**Calculated effective hole masses of crystals that contain phosphorus**

Values of effective hole masses were computed with PBEsol in GPAW 26.7.0 for 18 crystals that contain phosphorus. They are listed below. All structures used here had previously been relaxed with PBE. The mean atomic mass is not a result of the calculations. It follows directly from the chemical formula.

| crystal | structure | hole mass (mₑ) | mean atomic mass (u) |
|---|---|---|---|
| Al2Ga4Sb2AsP3 | Cm | 0.14 | 62 |
| GaInP2 | P3m1 | 0.16 | 62 |
| Ga7InAs3P5 | Cm | 0.13 | 61 |
| Al6Sb3As2P | Cm | 0.19 | 59 |
| Ga8As3P5 | Pm | 0.16 | 59 |
| Al2In2AsP3 | Cm | 0.18 | 56 |
| Au2AsPO8 | C2 | 2.49 | 52 |
| Al3SbAsP | P3m1 | 0.24 | 51 |
| Al2GaInAsP3 | Cm | 0.20 | 51 |
| AlGaInP3 | P3m1 | 0.22 | 51 |
| Al3Ga2As3P2 | Imm2 | 0.33 | 51 |
| K4Si7Sn5P12 | Pm | 3.14 | 47 |
| Al2AsP | Cm | 0.28 | 40 |
| GaAlP2 | P-4m2 | 0.27 | 40 |
| Al8As3P5 | Pm | 0.35 | 37 |
| NaGaP2S7 | C2 | 2.65 | 34 |
| B4SbP3 | P-43m | 0.29 | 32 |
| LiMgP | Pnma | 0.33 | 21 |

For most crystals in the table, a higher mean atomic mass corresponds to a smaller effective hole mass. The trend is broken by Au2AsPO8 and GaAlP2. With 52 u, Au2AsPO8 has a higher mean atomic mass than GaAlP2 with 40 u, but the effective hole mass of Au2AsPO8 (2.49 mₑ) is larger than that of GaAlP2 (0.27 mₑ). Of all crystals in the table, K4Si7Sn5P12 has the largest effective hole mass, at 3.14 mₑ. Ga7InAs3P5 has the smallest, at 0.13 mₑ.